This table collects calculated density, mean nearest-neighbour distance and formation energy for 11 crystals of space group Amm2. The calculations used PBEsol and were carried out in VASP 6.6.1.

```
crystal       density (g/cm³)  mean nearest-neighbour distance (Å)  formation energy (eV/atom)
Ga2In4Sb3As3             6.87                                2.740                       0.001
SnTeO5                   5.47                                1.912                      -1.078
Zr3HfS8                  4.92                                2.529                      -1.392
ScGaB2N4                 4.46                                1.716                      -0.749
Al11Ga                   3.11                                2.824                       0.007
Ni3Pd2IrSi3              9.99                                2.320                      -0.654
TaTlF8                   6.49                                1.998                      -2.587
TaPtSi4                  9.44                                2.551                      -0.232
Cu3Au3Sn2               12.80                                2.661                      -0.027
ScCuSn2O6                5.60                                1.999                      -1.614
HfV3Si8                  5.68                                2.460                      -0.430
```

Across the table, Al11Ga is at the top end of the mean nearest-neighbour distance range with 2.824 Å, and ScGaB2N4 is at the bottom end with 1.716 Å. As a rule, the formation energy rises as the mean nearest-neighbour distance rises, although individual crystals deviate. One exception is ScCuSn2O6 compared with ScGaB2N4. Its mean nearest-neighbour distance of 1.999 Å exceeds the 1.716 Å of ScGaB2N4, while its formation energy of -1.614 eV/atom is lower than the -0.749 eV/atom of ScGaB2N4. The comparison of Zr3HfS8 with Ni3Pd2IrSi3 gives another exception. Although Zr3HfS8 has a larger mean nearest-neighbour distance (2.529 Å versus 2.320 Å), its formation energy is lower: -1.392 eV/atom against -0.654 eV/atom for Ni3Pd2IrSi3. A close match in mean nearest-neighbour distance (2.529 Å for Zr3HfS8, 2.551 Å for TaPtSi4) does not carry over to formation energy, which is -1.392 eV/atom for Zr3HfS8 and -0.232 eV/atom for TaPtSi4.